Below are change in volume per atom and distance to the site's neighbours of 7 point defects in crystals that contain fluorine. All values come from MACE-MPA-0 calculations run in MACE.

| crystal | crystal structure | defect | change in volume (%) | mean distance to neighbours (Å) |
|---|---|---|---|---|
| SrF2 | fluorite | Se-doped, cell of 24 atoms | 8.4 | 2.83 |
| CaCdF4 | R-3m | Au-doped, cell of 24 atoms | 1.3 | 2.45 |
| TlSbPF | R3m | Pb-doped, cell of 28 atoms | 0.8 | 2.86 |
| NaYF4 | R-3m | 25% O | 0.0 | 2.59 |
| CaF2 | fluorite | 7.69% Nb | -0.2 | 2.35 |
| KMnF3 | cubic perovskite | 14.3% Cu | -1.8 | 2.14 |
| CaPbF4 | R-3m | Al-doped, −1% biaxial strain in the (0001) plane, cell of 24 atoms | -1.9 | 2.25 |

- The change in volume per atom is largest for Se-doped SrF2 and smallest for Al-doped CaPbF4, at 8.4 % and -1.9 %.
- Crystals with a larger distance to the site's neighbours mostly have a larger change in volume per atom.
- The comparison between Pb-doped TlSbPF and Se-doped SrF2 breaks the pattern. The distance to the site's neighbours is 2.86 Å for Pb-doped TlSbPF and 2.83 Å for Se-doped SrF2, but the change in volume per atom of Pb-doped TlSbPF, 0.8 %, is smaller than the 8.4 % found for Se-doped SrF2.